The density, band gap and volume per atom of crystals that contain sulfur

I ran r2SCAN calculations in VASP for 11 crystals that contain sulfur, and the table below gives the density, band gap and volume per atom that came out of them. The mean atomic mass follows from the formula of each crystal and is not one of the calculated results.

```
crystal      structure  density (g/cm³)  band gap (eV)  volume per atom (Å³)  mean atomic mass (u)
ZnCd3TeSe2S         Pm              5.4            0.9                27.743                    90
Si4Se7S             C2              3.7            2.9                25.920                    58
Y2BeP2S          P-6m2              3.1            1.3                25.050                    47
Zn3Pb3Se4S2       P4mm              6.8            0.0                24.445                   100
Mn5HgSe2S4        P3m1              4.4            0.4                24.144                    63
AgSbS2            R-3m              5.8            0.3                21.207                    73
Hf3Nb2S10       I4/mmm              6.0            0.0                19.254                    69
Hf2Sn2S5O3          Cm              5.8            0.8                19.003                    67
Ni3Pb2S2          R-3m              8.7            0.0                17.774                    94
SrNiS2O           Cmcm              4.4            0.0                17.159                    45
Pt5S4           P2_1/c             12.1            0.0                16.878                   123
```

The band gap and the volume per atom broadly go together here, so that a larger band gap usually comes with a larger volume per atom. Not every pair fits, though. Hf2Sn2S5O3 has a band gap of 0.8 eV and Zn3Pb3Se4S2 one of 0.0 eV, so Hf2Sn2S5O3 is the one with the larger band gap, and still its volume per atom of 19.003 Å³ is smaller than the 24.445 Å³ of Zn3Pb3Se4S2. Among the crystals that contain selenium, of which there are 4, the mean volume per atom comes to 25.563 Å³. The other crystals have a mean of 19.475 Å³.